## Minimum direct gap, formation energy and density of crystals that contain carbon

Using VASP with r2SCAN, we calculated the minimum direct gap, formation energy and density for 12 crystals that contain carbon. The table shows what came out. We list the mean atomic mass for reference. It is worked out from the formula, not from the calculations.

\begin{tabular}{lrrrrr}
\hline
crystal & structure & minimum direct gap (eV) & formation energy (eV/atom) & density (g/cm³) & mean atomic mass (u) \\
\hline
ScAl3C3 & P6\_3/mmc & 1.7 & -0.56 & 3.3 & 23 \\
Si2CO6 & C222 & 6.8 & -2.27 & 2.6 & 18 \\
CaC2 & I4/mmm & 2.7 & -0.21 & 2.2 & 21 \\
Ga4SeC2S & I-4 & 1.8 & -0.24 & 5.2 & 52 \\
LiAlC2O6 & R-3 & 6.0 & -2.14 & 3.0 & 15 \\
HfSiC2 & R3m & 1.6 & -0.17 & 7.3 & 58 \\
Si5SnC6 & C2 & 1.8 & -0.13 & 4.1 & 28 \\
KCdCO3F & P-6m2 & 2.6 & -1.93 & 3.9 & 33 \\
HfTi2SiC4 & P3m1 & 1.2 & -0.34 & 5.6 & 44 \\
SiC & P4\_2/mnm & 3.3 & -0.28 & 3.1 & 20 \\
TiC3O8 & Cmmm & 1.6 & -0.24 & 3.3 & 18 \\
Si4GeC5 & I-4m2 & 1.9 & -0.22 & 3.8 & 25 \\
\hline
\end{tabular}

The density spans from 2.2 g/cm³ for CaC2 to 7.3 g/cm³ for HfSiC2. Crystals with a higher mean atomic mass mostly have a higher density as well. Not every pair fits. CaC2 has a mean atomic mass of 21 u and TiC3O8 one of 18 u, so the mean atomic mass of CaC2 is higher, but the density of CaC2 is lower: 2.2 g/cm³, compared with 3.3 g/cm³ for TiC3O8. Because density equals the mean atomic mass over the volume per atom, a crystal with heavier atoms can still be the less dense one if those atoms take up enough room. This is what happens for CaC2, with a volume per atom of 16.01 Å³ against 8.89 Å³ for TiC3O8.